## Films with (110) faces that contain tin and their calculated density of states near the Fermi level and surface energy

For 9 films with (110) faces that contain tin, the density of states near the Fermi level and surface energy given below were obtained from r2SCAN calculations performed with the unnamed plane-wave code.

| crystal | crystal structure | film | DOS within 0.2 eV of the Fermi level (states/eV per atom) | surface energy (J/m²) |
|---|---|---|---|---|
| CuSn4(110) | Ccce | 5.6 Å | 0.39 | 0.3 |
| NiCuAgSn(110) | F-43m | 8.9 Å | 0.42 | 0.9 |
| MgNi2Sn(110) | Heusler | 12.9 Å | 0.49 | 1.1 |
| InSn(110) | P4/mmm | 9.4 Å | 0.51 | 0.5 |
| InAuSn(110) | C2/m | 10.7 Å | 0.42 | 0.6 |
| Sn(110) | fcc | 6.8 Å | 0.39 | 0.2 |
| LiNi2Sn(110) | Heusler | 6.4 Å | 0.54 | 1.2 |
| Ti2ZnSn(110) | Pmmm | 4.7 Å | 1.14 | 1.3 |
| Sr2SnBiP2(110) | P4mm | 12.6 Å | 0.28 | 0.4 |

Of all entries, Ti2ZnSn(110) shows the highest surface energy, 1.3 J/m², and Sn(110) the lowest, 0.2 J/m². The surface energy tends to be higher where the density of states near the Fermi level is higher, although the trend is not strict.

One departure from the trend involves InSn(110) and NiCuAgSn(110): InSn(110) has the higher density of states near the Fermi level of the two (0.51 states/eV per atom versus 0.42 states/eV per atom) but the lower surface energy (0.5 J/m² versus 0.9 J/m²). The 3 crystals that contain nickel have a mean surface energy of 1.1 J/m², compared with 0.6 J/m² for the remainder.